### Degree of spin polarisation near the Fermi level, net spin moment per atom and Fermi velocity, computed for crystals of space group Pmm2

This table contains 11 crystals of space group Pmm2 with their degree of spin polarisation near the Fermi level, net spin moment per atom and Fermi velocity, calculated with PBE in GPAW 26.7.0. All structures had been relaxed beforehand using PBEsol. The mean atomic mass is not a calculated result. It follows from the chemical formula. These calculations do not show whether all of these crystals can be made. Some exist only on paper.

| crystal | mean atomic mass (u) | degree of spin polarisation (%) | net moment per atom (μB) | mean Fermi velocity (×10⁵ m/s) |
|---|---|---|---|---|
| FeCo2Pd | 70.03 | 68.77 | 1.59 | 2.6 |
| FeCo2Pt | 92.20 | 59.13 | 1.57 | 2.7 |
| FeCoNiPt | 92.14 | 60.69 | 1.36 | 2.8 |
| CoNiPd2 | 82.62 | 72.14 | 0.80 | 3.1 |
| NiPd2Pt | 116.65 | 45.19 | 0.42 | 2.5 |
| TiSnPbC | 96.45 | 14.90 | 0.40 | 3.1 |
| CoCu3 | 62.39 | 54.81 | 0.37 | 2.9 |
| CoNiPtRu | 103.44 | 9.73 | 0.32 | 2.7 |
| TiSiSnC | 51.67 | 8.03 | 0.28 | 2.6 |
| TiHClO | 25.08 | 3.63 | 0.27 | 2.4 |
| CoRu3 | 90.54 | 1.99 | 0.10 | 3.9 |

The largest value of Fermi velocity belongs to CoRu3 (3.9 ×10⁵ m/s), the smallest to TiHClO (2.4 ×10⁵ m/s). In this table, Fermi velocity does not follow mean atomic mass in any clear way. Mean atomic mass is almost equal for FeCoNiPt (92.14 u) and CoRu3 (90.54 u), whereas Fermi velocity is 2.8 ×10⁵ m/s and 3.9 ×10⁵ m/s respectively.